So we have 15 crystals of three elements. For each, the table shows the Fermi velocity and longitudinal speed of sound, calculated with PBEsol. The code was VASP 6.6.1.

```
crystal     structure  mean Fermi velocity (×10⁵ m/s)  longitudinal speed of sound (km/s)
MgPdSb   half-Heusler                            8.22                                 4.5
LaHfN2           R-3m                            7.21                                 6.0
VCo2Sn        Heusler                            1.48                                 5.6
Mn2ZnAl        P4/mmm                            3.67                                 5.9
CoMoSi   half-Heusler                            1.87                                 6.8
WSiC2            P3m1                            4.61                                 6.7
NbVMo2         P4/mmm                            6.83                                 6.2
MgTaPt2        P4/mmm                            6.45                                 4.4
CrAlMo           I4mm                            2.77                                 6.8
PdPtTe2         P-3m1                            5.80                                 3.8
VWN2             Pmm2                            4.02                                 7.7
Al2RhRu       Heusler                            7.90                                 6.9
MgScAg2       Heusler                            5.18                                 4.4
YZrHf2           Pmm2                            2.80                                 4.0
Sc2GaCo        P4/mmm                            3.93                                 5.5
```

Which crystal has the highest Fermi velocity? That's MgPdSb, at 8.22 ×10⁵ m/s. The lowest belongs to VCo2Sn, at 1.48 ×10⁵ m/s. What about the longitudinal speed of sound and the Fermi velocity? In this table I don't see a clear link between them.